Calculations with PBE in VASP gave the elastic constant C44 and net spin moment per atom of the 13 crystals that contain cobalt in this table.

```
crystal      structure  C44 (GPa)  net moment per atom (μB)
GaFe2Co         P4/mmm      97.08                      1.52
CoSi         CsCl type      67.92                      0.30
AlFe2Co         P4/mmm      99.14                      1.48
Fe3Co2Ni        P4/mmm     113.37                      2.09
MnCo         CsCl type     128.36                      2.02
ZnFeCo2         P4/mmm     125.57                      1.25
CoCu2         fluorite       8.82                      0.58
AlCoCu    half-Heusler       4.07                      0.20
MgCoO2            P3m1      34.00                      0.75
AlCoAg            P3m1      33.98                      0.37
InFe2Co         P4/mmm      79.93                      1.56
CoNiW2          P4/mmm      83.66                      0.26
Co3Pd       Cu3Au type     131.75                      1.37
```

Of these, Co3Pd has the highest elastic constant C44 (131.75 GPa) and AlCoCu the lowest elastic constant C44 (4.07 GPa). Where the elastic constant C44 is higher, the net spin moment per atom tends to be larger as well. Compare ZnFeCo2 and InFe2Co: ZnFeCo2 has the higher elastic constant C44 (125.57 GPa, 79.93 GPa), but the smaller net spin moment per atom (1.25 μB, 1.56 μB). Across AlFe2Co 99.14 GPa, GaFe2Co 97.08 GPa, InFe2Co 79.93 GPa, where one element moves down its group, the elastic constant C44 drops step by step. Averaged over the 5 crystals that contain iron, the elastic constant C44 is 103.02 GPa, against 61.57 GPa for the others.